VASP 6.6.1 calculations with PBEsol provided the product of resistivity and mean free path and density of the 8 crystals that contain palladium in the table.

```
crystal             resistivity × mean free path (×10⁻¹⁶ Ω m²)  density (g/cm³)
BaPd2Bi2 (P4/mmm)                                       19.157             9.58
LiPd3 (Cu3Au type)                                       7.375             9.77
Ni3Pd (Cmmm)                                             4.486            10.14
Cu2Pd (P-3m1)                                            7.901            10.27
AuPdSnSb (P3m1)                                         11.585            10.60
CuAgPdBi (P3m1)                                         10.936            10.99
NbPd3 (I4/mmm)                                          13.103            11.45
InAu2Pd (P4/mmm)                                         9.542            15.00
```

Among the crystals listed, the density gives no clear indication of the product of resistivity and mean free path. The density ranges from 9.58 g/cm³ for BaPd2Bi2 to 15.00 g/cm³ for InAu2Pd.